**Results for films with (110) faces (ionisation energy, band gap and electron affinity)**

The table lists 11 films with (110) faces with their ionisation energy, band gap and electron affinity. Every value comes from my r2SCAN+rVV10 calculations in VASP 6.6.1. The crystal structures I started from were relaxed with PBE.

| crystal | crystal structure | film | ionisation energy (eV) | band gap (eV) | electron affinity (eV) |
|---|---|---|---|---|---|
| MgO(110) | rock salt | 9.0 Å | 4.9 | 2.513 | 2.40 |
| C(110) | diamond | 8.8 Å, H-capped | 3.2 | 2.480 | 0.71 |
| SiO2(110) | C222_1 | 13.2 Å | 6.8 | 2.072 | 4.70 |
| In2Se3(110) | Imm2 | 3.9 Å | 6.0 | 2.041 | 3.96 |
| GeSn(110) | zinc blende | 4.4 Å, H-capped | 5.1 | 1.691 | 3.41 |
| AlP(110) | zinc blende | 15.6 Å | 6.0 | 1.552 | 4.46 |
| BaTe(110) | rock salt | 12.5 Å | 4.0 | 1.515 | 2.52 |
| AlAs(110) | zinc blende | 10.1 Å | 5.6 | 1.104 | 4.53 |
| ScN(110) | rock salt | 16.0 Å | 3.5 | 0.408 | 3.12 |
| BSb(110) | zinc blende | 9.3 Å | 4.9 | 0.326 | 4.56 |
| NbN(110) | I4_1md | 7.2 Å | 2.9 | 0.202 | 2.66 |

I get the largest electron affinity for SiO2(110) (4.70 eV) and the smallest electron affinity for C(110) (0.71 eV). Where the electron affinity is larger, the ionisation energy is mostly higher as well. An exception I noticed is BSb(110): its electron affinity of 4.56 eV is above the 3.96 eV of In2Se3(110), but its ionisation energy, 4.9 eV, is lower than the 6.0 eV I get for In2Se3(110).